A table of density and mean nearest-neighbour distance for crystals of space group Imm2

The following table collects density and mean nearest-neighbour distance for 9 crystals of space group Imm2. These are calculated values, obtained with SevenNet-0 using SevenNet. The mean atomic mass follows from the formula alone, so it is not among the calculated results.

<table>
<tr><th>crystal</th><th>mean atomic mass (u)</th><th>density (g/cm³)</th><th>mean nearest-neighbour distance (Å)</th></tr>
<tr><td>LaScAl2O6</td><td>33.38</td><td>5.3</td><td>1.974</td></tr>
<tr><td>Ti4MoCN4</td><td>35.55</td><td>6.0</td><td>2.109</td></tr>
<tr><td>Al3As2N</td><td>40.80</td><td>3.7</td><td>2.106</td></tr>
<tr><td>Zn2CdO3</td><td>48.53</td><td>5.8</td><td>2.038</td></tr>
<tr><td>Al4GaAs5</td><td>55.23</td><td>3.9</td><td>2.477</td></tr>
<tr><td>Si4Ge5Sn</td><td>59.42</td><td>4.3</td><td>2.441</td></tr>
<tr><td>HfTiMoN3</td><td>60.72</td><td>9.6</td><td>2.154</td></tr>
<tr><td>TaNb5As2P4</td><td>76.60</td><td>7.6</td><td>2.552</td></tr>
<tr><td>AlGa2Sb2As</td><td>80.81</td><td>4.8</td><td>2.598</td></tr>
</table>

In this table the mean atomic mass and the density show no clear relation to each other. The mean density is 4.4 g/cm³ for the 4 crystals that contain aluminium, and 6.7 g/cm³ for those that do not.